Calculated Poisson's ratio, transverse speed of sound and maximum zone-centre phonon frequency without LO shift for crystals that contain silicon

The values in the following table are the Poisson's ratio, transverse speed of sound and maximum zone-centre phonon frequency without LO shift of 12 crystals that contain silicon. I obtained them from SevenNet-l3i5 calculations carried out in SevenNet.

| crystal | Poisson's ratio | transverse speed of sound (km/s) | max. phonon at Γ, no LO shift (cm⁻¹) |
|---|---|---|---|
| Hf2SiGeO8 (C2/m) | 0.2745 | 3.959 | 778.5 |
| RuSi3O8 (Immm) | 0.2921 | 5.427 | 856.0 |
| ScTaSi2O8 (I-4m2) | 0.3102 | 4.330 | 1007.9 |
| TiTaNbSi6 (P2) | 0.3167 | 3.380 | 396.3 |
| Zr4CoPt3Si4 (Pm) | 0.3463 | 2.521 | 354.4 |
| HfPdSi2 (Pmma) | 0.3484 | 2.165 | 354.2 |
| NiRuSiGe (P2_1) | 0.3606 | 2.547 | 355.4 |
| V6NiSi (Pm-3) | 0.3615 | 2.960 | 324.1 |
| Ta3Co3SiGe2 (P-6) | 0.3697 | 2.127 | 381.0 |
| TiCoIrSi2 (Cmme) | 0.3882 | 2.370 | 550.1 |
| TiSiO4 (R-3m) | 0.3894 | 3.711 | 1132.5 |
| Ir8Si7Ge (R3) | 0.4305 | 1.600 | 379.4 |

I find the highest transverse speed of sound for RuSi3O8 and the lowest for Ir8Si7Ge, at 5.427 km/s and 1.600 km/s respectively. I see a general tendency for the Poisson's ratio to be lower in crystals whose transverse speed of sound is higher. Compare TiSiO4 and HfPdSi2. Although the transverse speed of sound of TiSiO4 (3.711 km/s) is higher than that of HfPdSi2 (2.165 km/s), the Poisson's ratio of TiSiO4 (0.3894) is higher than that of HfPdSi2 (0.3484). Averaged over the 4 crystals that contain oxygen, the transverse speed of sound comes to 4.357 km/s, against 2.459 km/s for the rest.